**Table of band gap, density, effective electron mass and effective hole mass for crystals of three elements**

For this table I ran SIESTA with PBEsol+D3 on 11 crystals of three elements and took their band gap, density, effective electron mass and effective hole mass from the output.

| crystal | band gap (eV) | density (g/cm³) | electron mass (mₑ) | hole mass (mₑ) |
|---|---|---|---|---|
| Mg3PbF8 (Pm-3m) | 4.06 | 5.0 | 0.736 | 1.944 |
| La2SO2 (P-3m1) | 2.97 | 5.9 | 0.911 | 1.566 |
| SiGe3O8 (Immm) | 1.91 | 5.7 | 0.274 | 1.271 |
| NaLiS2 (P3m1) | 1.06 | 2.1 | 0.524 | 1.237 |
| K2HF (P4/mmm) | 3.92 | 2.1 | 0.700 | 1.134 |
| MgPb3I8 (P2/m) | 2.45 | 6.0 | 0.368 | 1.040 |
| MgGeN2 (Pna2_1) | 2.71 | 4.4 | 0.236 | 0.567 |
| Mg3Te2S (I-4m2) | 2.27 | 3.5 | 0.217 | 0.473 |
| Ba4As2O (I4/mmm) | 0.74 | 5.4 | 0.196 | 0.261 |
| Al4As3P (P-43m) | 1.25 | 3.4 | 0.293 | 0.257 |
| Zn3Te2Se (P3m1) | 0.71 | 5.6 | 0.095 | 0.193 |

I see a general trend: a larger effective electron mass usually comes with a larger band gap. Compare NaLiS2 with MgGeN2. The effective electron mass of NaLiS2 is 0.524 mₑ, that of MgGeN2 0.236 mₑ, but the band gap of NaLiS2, 1.06 eV, is smaller than that of MgGeN2, 2.71 eV. A further case is Al4As3P compared with Mg3Te2S. With 0.293 mₑ against 0.217 mₑ, Al4As3P has a larger effective electron mass, though its band gap is smaller, at 1.25 eV for Al4As3P and 2.27 eV for Mg3Te2S. If I take only the 4 crystals that contain magnesium, the band gap averages 2.87 eV. The others average 1.79 eV.